For each of 14 point defects in crystals that contain selenium, the table gives the defect formation energy, maximum shift of a host atom and outward shift of the neighbours as calculated with PET-MAD-S 1.6 in UPET 0.3.1.

```
crystal        crystal structure                                                           defect  defect formation energy (eV)  max. shift of a host atom (Å)  mean outward shift of neighbours (Å)
Mg2TeSe                   Pmn2_1                              Se-on-Te antisite, cell of 32 atoms                          -0.8                          0.174                                -0.158
Hf3Se2S4                       –          S-on-Se antisite (site 1 of 2), sheet, cell of 27 atoms                          -0.5                          0.023                                -0.009
Bi5SbTe8Se                     –         Se-on-Te antisite (site 3 of 8), sheet, cell of 30 atoms                          -0.3                          0.135                                -0.098
In2TeSe                     R-3m                              Te-on-In antisite, cell of 28 atoms                           1.2                          0.157                                 0.118
In2CuAgTe2Se2                 C2                                     Te vacancy, cell of 31 atoms                           2.0                          1.129                                -0.408
Ta4SeS3N4                   I4mm                                      N vacancy, cell of 23 atoms                           2.2                          0.145                                 0.060
Zn2Cd2SeS3                    Pm                        S vacancy (site 1 of 3), cell of 31 atoms                           2.4                          0.655                                -0.312
Cd2TeSe                     P3m1             Cd vacancy (next to 3 Se and 1 Te), cell of 35 atoms                           2.8                          0.329                                -0.139
Cd2SeS                     P-4m2                                     Se vacancy, cell of 31 atoms                           3.0                          0.705                                -0.376
Cd5Te3Se2                     Cm                Cd-on-Te antisite (site 3 of 3), cell of 30 atoms                           3.1                          0.712                                -0.083
ZnCdTeSe                    P3m1                                     Te vacancy, cell of 35 atoms                           3.3                          1.118                                -0.136
Zr2CuSe4                  spinel                              Cu-on-Se antisite, cell of 28 atoms                           4.1                          0.089                                 0.086
LuYSe2F2                    R-3m                                      F vacancy, cell of 23 atoms                           5.2                          0.603                                -0.237
W2MoSeS5                       –  S-on-W antisite (next to 5 S and 1 Se), sheet, cell of 27 atoms                           5.5                          0.134                                 0.067
```

Values of outward shift of the neighbours range from -0.408 Å for the Te vacancy in In2CuAgTe2Se2 to 0.118 Å for the Te-on-In antisite in In2TeSe. On the whole, the outward shift of the neighbours falls as the maximum shift of a host atom rises. For the Te-on-In antisite in In2TeSe and the S-on-Se antisite in Hf3Se2S4 the order is different: the Te-on-In antisite in In2TeSe has the larger maximum shift of a host atom (0.157 Å versus 0.023 Å), while its outward shift of the neighbours (0.118 Å) is larger than that of the S-on-Se antisite in Hf3Se2S4 (-0.009 Å). Defect energies are for neutral defects, with atoms exchanged with the pure elements.